For each of 10 crystals of four elements, the formation energy and mean nearest-neighbour distance were calculated with SevenNet-l3i5 in SevenNet and entered in the table below.

| crystal | formation energy (eV/atom) | mean nearest-neighbour distance (Å) |
|---|---|---|
| NiPd3Ru2Si3 (Pm) | −0.559 | 2.41 |
| Li2TaNbO6 (P4/mmm) | −2.441 | 2.15 |
| SrCaPb2O6 (P4/mmm) | −1.535 | 2.31 |
| Ni8BiSbAs6 (Fmm2) | −0.237 | 2.45 |
| CoNiIrSi6 (Imm2) | −0.457 | 2.34 |
| LaYGa2O6 (I-42m) | −2.626 | 2.07 |
| Ca2Sc2As2C (P-6m2) | −0.654 | 2.61 |
| Ti3Ta3Si2C4 (P3m1) | −0.763 | 2.25 |
| Ba2SrTi3O9 (P3m1) | −3.106 | 2.06 |
| Ba2TaBiO6 (Fm-3m) | −2.526 | 2.25 |

On the whole, the formation energy is higher where the mean nearest-neighbour distance is larger. Ca2Sc2As2C and CoNiIrSi6 do not fit the pattern. With 2.61 Å, Ca2Sc2As2C has a larger mean nearest-neighbour distance than CoNiIrSi6 with 2.34 Å, yet the formation energy of Ca2Sc2As2C (−0.654 eV/atom) is lower than that of CoNiIrSi6 (−0.457 eV/atom). No crystal in the table exceeds Ca2Sc2As2C in mean nearest-neighbour distance (2.61 Å), and none falls below Ba2SrTi3O9 (2.06 Å).